The table lists the outward shift of the neighbours, gap between filled and empty levels and maximum shift of a host atom of 18 point defects in crystals that contain oxygen, all calculated with r2SCAN+D3(BJ) in the unnamed plane-wave code.

| crystal | crystal structure | defect | mean outward shift of neighbours (Å) | gap between filled and empty levels (eV) | max. shift of a host atom (Å) |
|---|---|---|---|---|---|
| RbBe2BO3F2 | R32 | F vacancy, cell of 35 atoms | 0.04 | 1.17 | 0.0 |
| Bi2SeO5 | Aem2 | Bi vacancy (site 2 of 3), cell of 31 atoms | 0.04 | 1.04 | 0.8 |
| Ga4InCu3O8 | Pmm2 | Cu vacancy (site 2 of 3), cell of 31 atoms | 0.12 | 0.00 | 0.5 |
| HgO | Pnma | O vacancy, cell of 31 atoms | -0.28 | 1.78 | 0.4 |
| AlGaO3 | R32 | Al vacancy, cell of 39 atoms | 0.17 | 0.15 | 0.2 |
| Ca2PtO4 | Pbam | O vacancy (next to 4 Ca and 1 Pt), cell of 27 atoms | -0.01 | 1.25 | 0.2 |
| KBi2SbO6 | R3 | Bi vacancy (site 1 of 2), cell of 39 atoms | 0.33 | 0.00 | 1.0 |
| ScZnInO4 | R3m | Zn vacancy, cell of 48 atoms | 0.30 | 0.00 | 0.4 |
| LaGaSe2O | Pca2_1 | O vacancy, cell of 39 atoms | 0.20 | 0.48 | 0.6 |
| LiHO | P4/nmm | Li vacancy, cell of 47 atoms | 0.15 | 0.00 | 0.4 |
| BaY2O4 | spinel | O vacancy, cell of 27 atoms | 0.08 | 1.13 | 0.1 |
| ZnCdC2O6 | R-3 | O vacancy, cell of 39 atoms | -0.11 | 3.46 | 0.5 |
| La5YO9 | Cm | La vacancy (site 1 of 5), cell of 44 atoms | 0.27 | 0.07 | 1.0 |
| LaYO3 | R32 | La-on-Y antisite, cell of 40 atoms | 0.10 | 4.41 | 0.2 |
| Zn2CdO3 | P3m1 | Zn vacancy (site 3 of 4), cell of 47 atoms | 0.15 | 0.00 | 0.2 |
| AlGaIn2O6 | P-6m2 | O vacancy (next to 1 Al), cell of 29 atoms | 0.17 | 1.04 | 0.2 |
| AgCNO | Cmcm | O vacancy, cell of 31 atoms | -0.05 | 2.54 | 1.3 |
| GeO2 | P4_2/mnm | O vacancy, cell of 47 atoms | -0.02 | 2.34 | 0.2 |

In general, the outward shift of the neighbours is smaller where the gap between filled and empty levels is larger, though not in every case. The tendency does not hold for the O vacancy in LaGaSe2O and the Cu vacancy in Ga4InCu3O8. The gap between filled and empty levels of the O vacancy in LaGaSe2O is larger (0.48 eV against 0.00 eV), but its outward shift of the neighbours is larger (0.20 Å against 0.12 Å). The trend also fails for the La-on-Y antisite in LaYO3 relative to the O vacancy in HgO. Although its gap between filled and empty levels is larger (4.41 eV versus 1.78 eV), the La-on-Y antisite in LaYO3 has an outward shift of the neighbours of 0.10 Å, which is larger than the -0.28 Å of the O vacancy in HgO.